We calculated maximum atomic spin moment and formation energy for 7 crystals that contain oxygen with PBE+U, using VASP 6.6.1, and put the results in the table below. Just to be clear, the mean atomic mass comes from the formula, not from the calculations.

| crystal | max. spin moment of an atom (μB) | formation energy (eV/atom) | mean atomic mass (u) |
|---|---|---|---|
| LiAl3Fe2O8 (R3m) | 4.3 | -2.69 | 23.40 |
| Li2CoCuO3 (P4_2/mnm) | 2.1 | -1.47 | 26.34 |
| RbNbMn3O9 (Pmn2_1) | 3.4 | -2.10 | 34.80 |
| CsMnBO3 (P2_13) | 4.6 | -2.41 | 41.11 |
| Ba4VFeO8 (Cmmm) | 4.3 | -2.76 | 56.01 |
| Sr2GdTaO6 (P2_1/c) | 6.8 | -3.56 | 60.94 |
| KTlCoO2 (C2/c) | 2.6 | -1.18 | 66.88 |

Crystals with a higher formation energy mostly have a smaller maximum atomic spin moment. One exception is CsMnBO3 against Ba4VFeO8: CsMnBO3 has the higher formation energy (-2.41 eV/atom versus -2.76 eV/atom), but its maximum atomic spin moment is larger, 4.6 μB versus 4.3 μB. KTlCoO2 has the highest formation energy here, -1.18 eV/atom. At the other end is Sr2GdTaO6, with -3.56 eV/atom.

Keep in mind that some of these crystals exist only on paper, and calculations of this kind can't say whether every one of them can be made.